# Exercise: comparing minimum direct gap and electron affinity across films that contain gallium

Let us work through a set of 10 films that contain gallium. Their minimum direct gap and electron affinity were calculated with GPAW at the LDA level and are listed below. The structures used here were relaxed beforehand with PBE.

| crystal | crystal structure | film | minimum direct gap (eV) | electron affinity (eV) |
|---|---|---|---|---|
| GaInN2(010) | Pmc2_1 | 11.8 Å | 0.51 | 4.99 |
| GaSb(110) | – | 9 Å, Sb at the surface | 0.76 | 4.32 |
| Ga2SbAs(11-20) | R3m | 10.6 Å | 0.38 | 4.53 |
| GaN(10-10) | wurtzite | 5.6 Å | 2.06 | 4.23 |
| Ga2AsP(11-20) | R3m | 6.0 Å | 0.58 | 4.98 |
| AlGa2As3(010) | Imm2 | 18.3 Å | 0.92 | 4.41 |
| Al4GaAsP4(010) | Cm | 5.9 Å | 0.58 | 5.31 |
| AlGa2As2P(010) | Imm2 | 12.0 Å | 1.39 | 4.26 |
| GaP(10-10) | wurtzite | 6.7 Å | 1.63 | 3.98 |
| AlGaInAs3(11-20) | P3m1 | 6.3 Å | 0.63 | 4.80 |

As a rule, a larger electron affinity tends to come with a smaller minimum direct gap in this table, though not in every case. An exception appears with Al4GaAsP4(010) and Ga2SbAs(11-20). Although Al4GaAsP4(010) has the larger electron affinity (5.31 eV against 4.53 eV), its minimum direct gap of 0.58 eV is larger than the 0.38 eV of Ga2SbAs(11-20). If we sort by electron affinity, Al4GaAsP4(010) comes out on top with 5.31 eV and GaP(10-10) ends up last with 3.98 eV.